# Overview of films with (100) faces with calculated mean nearest-neighbour distance and surface energy

We calculate the mean nearest-neighbour distance and surface energy of 10 films with (100) faces with CHGNet 0.3.0, using the chgnet package, and collect the values in the table below.

| crystal | crystal structure | film | mean nearest-neighbour distance (Å) | surface energy (J/m²) |
|---|---|---|---|---|
| Rb2SiI5Br(100) | I4mm | 15.8 Å | 2.8896 | 0.019 |
| RuP2(100) | Pnnm | 10.2 Å | 2.2206 | 1.084 |
| SiO2(100) | P4_12_12 | 7.6 Å | 1.6278 | 0.419 |
| FeNi(100) | C2/m | 4.1 Å | 2.4870 | 1.261 |
| HfO2(100) | P4_2/nmc | 7.1 Å | 2.0209 | 0.762 |
| HfTiO4(100) | C2 | 4.8 Å | 1.8728 | 0.652 |
| NaTaO3(100) | Cmcm | 14.4 Å | 1.9756 | 0.284 |
| Sr2TiSnO6(100) | I4/m | 8.5 Å | 2.0557 | 0.865 |
| Ti4O5(100) | I4/m | 9.9 Å | 1.9985 | 0.522 |
| Sc2GeTe4(100) | I-4m2 | 11.7 Å | 2.8127 | 0.141 |

Rb2SiI5Br(100) marks the lower end of the surface energy values with 0.019 J/m², and FeNi(100) the upper end with 1.261 J/m². Across these crystals, knowing the surface energy tells little about the mean nearest-neighbour distance.